## The density and mean nearest-neighbour distance of crystals of space group P3m1

Using UPET 0.3.1 and PET-OMAD-S+D3(BJ), we obtained the density and mean nearest-neighbour distance of 14 crystals of space group P3m1, listed in the table that follows. The mean atomic mass in the table is not a calculated quantity. It follows directly from the chemical formula.

```
crystal    density (g/cm³)  mean nearest-neighbour distance (Å)  mean atomic mass (u)
W2Te3Se               10.5                                 2.64                   138
In2SbAs                5.8                                 2.66                   107
SiGe4Sn3               5.4                                 2.50                    84
GaInAs2                5.6                                 2.48                    84
Ga2BSbAs2              5.7                                 2.27                    70
ScGaAs2                4.5                                 2.48                    66
ZnBeHgS3               5.5                                 2.21                    62
AlIn2P3                4.2                                 2.43                    58
LaYO3                  6.3                                 2.31                    55
Zn4SeS3                4.7                                 2.31                    55
MgZn2S3                3.5                                 2.32                    42
ScGaN2                 4.7                                 1.97                    36
Al2GaN3                4.3                                 1.89                    28
ScAl2N3                3.4                                 1.91                    23
```

- Of all the entries, W2Te3Se reaches the highest density (10.5 g/cm³), while ScAl2N3 has the lowest density (3.4 g/cm³).
- Crystals with a higher density tend to have a higher mean atomic mass as well, though not necessarily without exceptions.
- Compare LaYO3 and SiGe4Sn3. LaYO3 has the higher density, 6.3 g/cm³ against 5.4 g/cm³, yet the mean atomic mass of LaYO3, at 55 u, is lower than the 84 u of SiGe4Sn3.
- What makes SiGe4Sn3 less dense than LaYO3, even with its heavier atoms, is the space each atom takes up: 25.821 Å³, against 14.533 Å³.
- The tendency also fails for ScGaN2 compared with AlIn2P3. The density of ScGaN2 is higher (4.7 g/cm³ against 4.2 g/cm³), and yet its mean atomic mass is lower than that of AlIn2P3 (36 u against 58 u).
- Although the atoms of AlIn2P3 are heavier, it is the less dense of the two because they take up more room, at 23.027 Å³ per atom against 12.508 Å³ for ScGaN2.
- The mean density is 4.0 g/cm³ among the 3 entries that contain aluminium and 5.7 g/cm³ among those that do not.